The following table collects calculated substitution energy, distance to the site's neighbours and maximum gap near the Fermi level for 14 point defects in crystals that contain oxygen. We obtain them with r2SCAN in the unnamed code.

```
crystal	crystal structure	defect	substitution energy (eV)	mean distance to neighbours (Å)	max. gap near the Fermi level (eV)
Ca2PtO4	Pbam	N-doped, cell of 28 atoms	3.36	1.999	0.88
YTaO4	P2/c	Sc-doped, cell of 24 atoms	0.93	2.343	4.62
LaSbO4	Pbcn	Ta-doped, cell of 48 atoms	-5.51	2.002	3.92
ZrO2	Pca2_1	F-doped, cell of 24 atoms	1.28	2.239	4.26
BaTiO3	R3m	H-doped, cell of 35 atoms	4.37	2.183	2.35
Mg3Nb6O11	P-3m1	Ta-doped, cell of 40 atoms	-0.02	2.113	0.45
Ta2O5	Cmmm	Ir-doped, cell of 28 atoms	9.10	1.953	1.15
V2O5	Pmmn	Ta-doped, cell of 28 atoms	-1.54	1.935	1.94
KNbO3	Amm2	Ba-doped, cell of 30 atoms	-2.13	2.820	2.12
Mg2ZnO3	P-3m1	Cu-doped, cell of 36 atoms	2.10	2.051	1.01
ScInCu2O4	P-3m1	Cd-doped, −1% biaxial strain in the (0001) plane, cell of 32 atoms	1.98	2.258	1.62
SiO2	P4_2/mnm	Be-doped, cell of 48 atoms	5.68	1.817	6.59
CaSc2O4	Cmcm	Na-doped, cell of 42 atoms	4.98	2.453	3.43
SrSc2O4	Cmcm	K-doped, cell of 42 atoms	4.78	2.613	3.15
```

The smallest maximum gap near the Fermi level belongs to Ta-doped Mg3Nb6O11 (0.45 eV), the largest maximum gap near the Fermi level to Be-doped SiO2 (6.59 eV). The distance to the site's neighbours does not follow the maximum gap near the Fermi level in any clear way here.

All defects here carry no charge, and their energies assume that atoms are exchanged with the pure elements.